Each row is one of 20 crystals of space group Cm that contain tellurium. The columns give minimum direct gap, density and volume per atom. Every value was calculated with PBEsol, using SIESTA 5.4.2.

```
crystal,minimum direct gap (eV),density (g/cm³),volume per atom (Å³)
Mg2CdHgTe4,1.13,5.3,34.23
Mg2ZnCdTe4,1.61,4.8,32.00
Mg4Te3Se,2.15,3.7,31.73
Zn2CdHgTe4,0.53,6.3,31.59
CdHgSn2Te4,0.61,7.1,30.99
Ge2Bi2Te4Se,0.23,6.9,30.66
Cd4Te2SeS,0.16,5.6,30.33
Cd6Te3SeS2,0.54,5.5,29.95
Mg4Te2SeS,1.58,3.3,29.10
GeSnTe2,0.28,6.4,28.99
Ge2SnTe3,0.36,6.2,28.80
Ge4Sn4Te7Se,0.29,6.3,28.80
Mg6Te3SeS2,2.10,3.2,28.61
Mg5HgTe2Se3S,1.51,4.1,28.55
Ge2Sn2Te3Se,0.39,6.2,28.28
Ge4SnTe5,0.38,6.2,27.99
Sc2Ge2Te4Se,0.72,5.7,26.91
Zn4Te2SeS,0.45,5.3,24.82
Zn6Te3SeS2,1.03,5.2,24.51
Zn4TeSe3,1.05,5.5,23.64
```

The density and the minimum direct gap tend to move in opposite directions. Crystals with a higher density mostly have a smaller minimum direct gap. The trend fails for CdHgSn2Te4 and Cd4Te2SeS. By density, CdHgSn2Te4 is ahead: 7.1 g/cm³ against 5.6 g/cm³. By minimum direct gap, the result is larger for CdHgSn2Te4: 0.61 eV against 0.16 eV.

Cd4Te2SeS and Zn4TeSe3 match closely in density (5.6 g/cm³, 5.5 g/cm³). They part clearly in minimum direct gap (0.16 eV, 1.05 eV). No crystal here exceeds Mg4Te3Se in minimum direct gap, at 2.15 eV. None falls below Cd4Te2SeS, at 0.16 eV. These calculations do not show whether all of these crystals can be made. Some exist only on paper.